Summary of formation energy, lattice parameter a and density for crystals of space group P4mm that contain rhodium

This table holds calculated formation energy, lattice parameter a and density for 6 crystals of space group P4mm that contain rhodium, obtained with SevenNet-0 in SevenNet. The mean atomic mass was derived from the formula rather than computed.

| crystal | formation energy (eV/atom) | a (Å) | mean atomic mass (u) | density (g/cm³) |
|---|---|---|---|---|
| Al3NiPtRh | -0.9169 | 3.0395 | 73 | 8.96 |
| Ti2Al5Cu2Rh5 | -0.8166 | 3.0233 | 62 | 7.47 |
| TiNbAl5Cu2Rh5 | -0.7591 | 2.9760 | 66 | 7.78 |
| Nb2Al5Cu2Rh5 | -0.6997 | 2.9473 | 69 | 8.12 |
| Al4NiRhIr2 | -0.9138 | 3.0462 | 82 | 10.27 |
| Al5Ni3CuRh | -0.6742 | 2.8781 | 48 | 6.27 |

A higher formation energy tended to go with a smaller lattice parameter a. This did not hold for Al4NiRhIr2 and Al3NiPtRh. Al4NiRhIr2 had a higher formation energy (-0.9138 eV/atom, against -0.9169 eV/atom for Al3NiPtRh), and yet its lattice parameter a was larger: 3.0462 Å against 3.0395 Å. Of all entries, the lattice parameter a was largest for Al4NiRhIr2 (3.0462 Å) and smallest for Al5Ni3CuRh (2.8781 Å).